# The effective electron mass and minimum optical phonon frequency of crystals of space group P-3m1 that contain oxygen

Below are 12 crystals of space group P-3m1 that contain oxygen with their effective electron mass and minimum optical phonon frequency. Every value comes from an r2SCAN calculation in the unnamed plane-wave code.

```
crystal	electron mass (mₑ)	min. optical phonon at Γ (cm⁻¹)
Ca2MgO3	0.688	166.3
BaSr2Ti3O9	0.614	-138.9
K3NaSe2O8	0.559	36.9
Ba3TiSn2O9	0.493	99.2
GaInCu2O4	0.483	44.1
ScAl2InO6	0.463	115.5
BaSr2MgGe2O8	0.405	-80.6
Ca2ZnO3	0.404	84.9
BaSr2MgSn2O8	0.397	-136.9
Ba3ZrSn2O9	0.349	99.2
YGa2InO6	0.318	94.3
Ba3HfSn2O9	0.314	98.9
```

Of all entries, Ca2MgO3 shows the largest effective electron mass and Ba3HfSn2O9 the smallest effective electron mass. Knowing the effective electron mass of a crystal here says little about its minimum optical phonon frequency. BaSr2MgGe2O8 and Ca2ZnO3 have nearly the same effective electron mass, 0.405 mₑ and 0.404 mₑ, but clearly different minimum optical phonon frequencies: −80.6 cm⁻¹ and 84.9 cm⁻¹. The effective electron mass drops step by step along Ba3TiSn2O9 0.493 mₑ, Ba3ZrSn2O9 0.349 mₑ, Ba3HfSn2O9 0.314 mₑ, where a single element moves down its group.

Phonon frequencies below zero in the table are imaginary frequencies. Their presence means the structure cannot be stable in this form.